Elastic constant C11, density, band gap and lattice parameter a computed for crystals of space group R3m

The table lists 11 crystals of space group R3m with their elastic constant C11, density, band gap and lattice parameter a. Every value comes from my optB88-vdW calculations in CP2K.

```
crystal     C11 (GPa)  density (g/cm³)  band gap (eV)  a (Å)
ReTeS            83.6              8.9            0.0  3.367
ReSeS            88.7              8.5            0.0  3.233
BiSbTe2Se        71.4              6.6            0.2  4.353
BiSbTeSe2        74.1              6.5            0.4  4.284
SnBiSbTe4        66.5              6.4            0.4  4.488
InBSb2           68.1              5.6            0.0  4.206
GeSb2Te2S2       78.4              5.4            0.5  4.156
In2SbAs          70.2              5.3            0.0  4.559
InSnPBr          53.5              5.0            0.0  4.112
InS              72.8              4.5            0.5  3.929
LiAgCl2          27.6              3.2            2.3  3.997
```

Of all the crystals here, ReSeS has the highest elastic constant C11, 88.7 GPa, and LiAgCl2 the lowest elastic constant C11, 27.6 GPa. Where the elastic constant C11 is higher, the density is mostly higher as well. An exception I noticed is InS: its elastic constant C11 of 72.8 GPa is above the 66.5 GPa of SnBiSbTe4, but its density, 4.5 g/cm³, is lower than the 6.4 g/cm³ I get for SnBiSbTe4. GeSb2Te2S2 and BiSbTe2Se likewise do not fit. Although the elastic constant C11 of GeSb2Te2S2 is higher (78.4 GPa versus 71.4 GPa), GeSb2Te2S2 has a density of 5.4 g/cm³, which is lower than the 6.6 g/cm³ I got for BiSbTe2Se.